### The bulk modulus and isotopically pure lattice thermal conductivity at 300 K of crystals that contain antimony, calculated

This table holds bulk modulus and isotopically pure lattice thermal conductivity at 300 K of 10 crystals that contain antimony, all worked out by calculation in the unnamed code with PBEsol. These calculations say nothing about whether each crystal can be made. Some have only ever existed on paper.

```
crystal,structure,bulk modulus (GPa),"lattice thermal conductivity at 300 K, single isotopes (W/(m K))"
B5SbAs3P,R3m,135.4,259.05
GaAlSb2,Pmn2_1,52.8,26.52
Ga6SbP5,P3m1,75.3,23.44
Al7Sb2As2P3,R3m,70.3,19.48
Ga3Sb2P,Imm2,59.9,18.33
InSb,zinc blende,42.8,14.13
AlGa2InSb4,Amm2,49.0,13.04
AlGa3InSb5,R3m,49.5,11.99
AlIn2Sb2As,P3m1,48.8,9.89
Ga3In5Sb8,I-4m2,45.2,9.17
```

B5SbAs3P has the highest bulk modulus in the table, at 135.4 GPa, and InSb the lowest, at 42.8 GPa. As a rule, though with exceptions, a crystal with a higher bulk modulus here also has a higher isotopically pure lattice thermal conductivity at 300 K. One exception: Al7Sb2As2P3 has a higher bulk modulus than GaAlSb2, 70.3 GPa against 52.8 GPa, but a lower isotopically pure lattice thermal conductivity at 300 K, 19.48 W/(m K) against 26.52 W/(m K). Likewise for AlGa3InSb5 and InSb. The bulk modulus of AlGa3InSb5 is higher (49.5 GPa against 42.8 GPa), but its isotopically pure lattice thermal conductivity at 300 K is lower (11.99 W/(m K) against 14.13 W/(m K)). Mean bulk modulus: 85.2 GPa for the 4 crystals that contain phosphorus, 48.0 GPa for the rest.